### Survey of sheets that contain zinc with respect to mean nearest-neighbour distance, layer spacing and band gap

For 9 sheets that contain zinc, the mean nearest-neighbour distance, layer spacing and band gap were calculated with PBE+D3(BJ) using Quantum ESPRESSO 7.5. The results are collected in the following table.

```
crystal                       form  mean nearest-neighbour distance (Å)  layer spacing (Å)  band gap (eV)
ZnCl2                     3 layers                               2.2902              5.436            4.0
MgZnCl4                   4 layers                               2.4804              5.857            4.4
ZnCd3Cl8                  2 layers                               2.5756              5.908            3.8
ZnCdBr2Cl2                2 layers                               2.5667              6.121            3.3
Zn2PBr      turned 180°, Br over P                               2.3635              7.255            0.2
Zn2PI           parallel, I over P                               2.4059              7.562            0.7
ZnPbTe2                   2 layers                               2.7642              8.404            0.9
ZnAl2S4                   2 layers                               2.2796             11.795            0.0
ZnBi2Se4                  2 layers                               2.7752             12.585            0.5
```

No crystal in the table exceeds the band gap of MgZnCl4, which is 4.4 eV, and none falls below that of ZnAl2S4, which is 0.0 eV. A larger band gap mostly goes together with a smaller layer spacing in this table. One departure from the trend concerns ZnPbTe2 and Zn2PBr. With a band gap of 0.9 eV, ZnPbTe2 lies above Zn2PBr at 0.2 eV, but its layer spacing, 8.404 Å, is larger than that of Zn2PBr, 7.255 Å. Averaged over the 4 crystals that contain chlorine, the band gap is 3.9 eV. For the others, the average is 0.5 eV.